**Calculated transverse speed of sound, longitudinal speed of sound, minimum optical phonon frequency and shear modulus for crystals of space group Cc**

Here we turn to 7 crystals of space group Cc. Their transverse speed of sound, longitudinal speed of sound, minimum optical phonon frequency and shear modulus, as calculated with SevenNet-l3i5 in SevenNet, are listed in the table that follows.

\begin{tabular}{lrrrr}
\hline
crystal & transverse speed of sound (km/s) & longitudinal speed of sound (km/s) & min. optical phonon at Γ (cm⁻¹) & shear modulus (GPa) \\
\hline
SiCO4 & 4.244 & 6.41 & 100 & 47 \\
NbSbO5 & 3.443 & 5.99 & 109 & 67 \\
NbAsO5 & 3.129 & 4.78 & 118 & 46 \\
GaCuSeS & 2.291 & 4.55 & 65 & 26 \\
NbBiO5 & 2.649 & 4.71 & 86 & 47 \\
SiGeP2O & 2.578 & 4.11 & 84 & 22 \\
Al2TeSeS & 2.021 & 3.56 & 41 & 14 \\
\hline
\end{tabular}

The longitudinal speed of sound ranges from 3.56 km/s for Al2TeSeS up to 6.41 km/s for SiCO4. The table suggests that the transverse speed of sound generally follows the longitudinal speed of sound: crystals whose longitudinal speed of sound is higher mostly have a transverse speed of sound that is higher too. Looking closely, GaCuSeS and SiGeP2O do not fit the pattern. The longitudinal speed of sound is 4.55 km/s for GaCuSeS and 4.11 km/s for SiGeP2O, while the transverse speed of sound is 2.291 km/s for GaCuSeS and 2.578 km/s for SiGeP2O, so the transverse speed of sound of GaCuSeS is lower. Consider NbAsO5 4.78 km/s, NbSbO5 5.99 km/s, NbBiO5 4.71 km/s. Here one element moves down its group of the periodic table, and the longitudinal speed of sound goes up at some steps and down at others.